### Fermi velocity and density of states near the Fermi level for a set of elemental crystals

The table lists the Fermi velocity and density of states near the Fermi level of 13 elemental crystals, calculated with WC in Elk. The structures were relaxed beforehand with PBEsol.

| crystal | structure | mean Fermi velocity (×10⁵ m/s) | DOS within 0.2 eV of the Fermi level (states/eV per atom) |
|---|---|---|---|
| Y | hcp | 2.8 | 1.9 |
| Co | fcc | 3.7 | 1.1 |
| Mo | hcp | 5.2 | 1.3 |
| Ru | hcp | 7.0 | 0.8 |
| K | fcc | 8.1 | 0.8 |
| Cu | hcp | 9.6 | 0.3 |
| Cu | I4/mmm | 10.8 | 0.3 |
| Hg | P6/mmm | 11.3 | 0.2 |
| Au | hcp | 12.9 | 0.3 |
| In | P6/mmm | 13.2 | 0.6 |
| Si | Pm-3m | 13.2 | 0.4 |
| Cd | hcp | 13.4 | 0.2 |
| Sn | Cmmm | 13.6 | 0.5 |

The Fermi velocity mostly falls as the density of states near the Fermi level rises: a higher density of states near the Fermi level tends to mean a lower Fermi velocity. Compare Sn with Hg: density of states near the Fermi level 0.5 states/eV per atom against 0.2 states/eV per atom, Fermi velocity 13.6 ×10⁵ m/s against 11.3 ×10⁵ m/s. The density of states near the Fermi level of Sn is higher, and still its Fermi velocity is higher.